Below are lattice parameter b, effective electron mass, lattice parameter c and minimum direct gap for 6 crystals of space group Aea2. The values come from rev-vdW-DF2 calculations run in VASP.

```
crystal	b (Å)	electron mass (mₑ)	c (Å)	minimum direct gap (eV)
SO2	5.7858	2.51	6.033	3.2
SCl	6.4574	2.37	4.943	2.4
SeO2	5.6035	1.25	5.794	1.8
SBr	6.4607	2.69	4.946	1.8
SI	6.6917	0.74	5.066	1.4
SeBr	6.3793	0.68	4.724	1.3
```

The table shows a tendency: a larger effective electron mass goes mostly with a larger minimum direct gap. The tendency does not always hold. For SBr, the effective electron mass is larger than for SCl (2.69 mₑ against 2.37 mₑ), and still its minimum direct gap is smaller (1.8 eV against 2.4 eV). Of all entries, SBr shows the largest effective electron mass (2.69 mₑ) and SeBr the smallest (0.68 mₑ).